For 8 crystals of space group Cmm2 that contain nitrogen, the table gives the lattice parameter c and lattice parameter b. These values come from calculations with PET-OMat-S, carried out in UPET 0.3.1.

| crystal | c (Å) | b (Å) |
|---|---|---|
| Ca3CdI2N2 | 7.23 | 8.11 |
| Ti2Ta2CN | 6.23 | 7.28 |
| Mg3CdI2N2 | 6.33 | 7.71 |
| Ca2MgCdI2N2 | 6.80 | 8.12 |
| Ca2MgHgI2N2 | 6.79 | 8.19 |
| Ca2MgZnI2N2 | 6.72 | 8.16 |
| CaMg2CdI2N2 | 6.74 | 8.03 |
| AlGa3P2N2 | 4.99 | 7.12 |

There is a tendency here: where the lattice parameter c is larger, the lattice parameter b is mostly larger as well. One exception is Ca3CdI2N2 compared with Ca2MgHgI2N2. Although the lattice parameter c of Ca3CdI2N2 is larger, at 7.23 Å against 6.79 Å, its lattice parameter b of 8.11 Å is smaller than the 8.19 Å of Ca2MgHgI2N2. If we separate out the 5 crystals that contain calcium, their mean lattice parameter b is 8.12 Å, against 7.37 Å for the rest. No crystal in the table exceeds Ca2MgHgI2N2 in lattice parameter b, which reaches 8.19 Å there, and none falls below AlGa3P2N2, at 7.12 Å. With one element exchanged for its heavier group partner each time, the lattice parameter b changes without a consistent direction: Ca2MgZnI2N2 8.16 Å, Ca2MgCdI2N2 8.12 Å, Ca2MgHgI2N2 8.19 Å.